**Densities for a set of crystals of space group I4mm**

Values: densities of 13 crystals of space group I4mm, obtained from MACE-MPA-0 calculations run in MACE. The mean atomic mass is not a calculated result but follows from the formula.

```
crystal      density (g/cm³)  mean atomic mass (u)
Y2Sc2InN5               5.67                    45
SrCaRuO4                5.16                    42
Ba3VRhO7                6.35                    56
SrPtSb3                 7.73                   130
GdAl3Au                 7.29                    87
HfTiSn2O6               6.40                    56
CaGa3Si                 4.47                    55
Ba3Ti4PbO12             6.15                    50
In2Ni3Au               10.15                   100
TaVS5                   2.87                    56
KNa2AuO2                4.61                    52
K3NaBr2O                2.46                    45
SrLaScO4                5.37                    48
```

Of all entries, In2Ni3Au has the highest density, at 10.15 g/cm³, while K3NaBr2O has the lowest, at 2.46 g/cm³. The density mostly rises with the mean atomic mass: a higher mean atomic mass tends to come with a higher density. The trend fails for TaVS5 against Y2Sc2InN5. With the higher mean atomic mass (56 u against 45 u), TaVS5 has the lower density (2.87 g/cm³ against 5.67 g/cm³). Heavier atoms, yet lower density: the atoms of TaVS5 take up more room than those of Y2Sc2InN5 (32.463 Å³ against 13.243 Å³). For the 3 crystals that contain gold, the density averages 7.35 g/cm³. For the others it averages 5.26 g/cm³.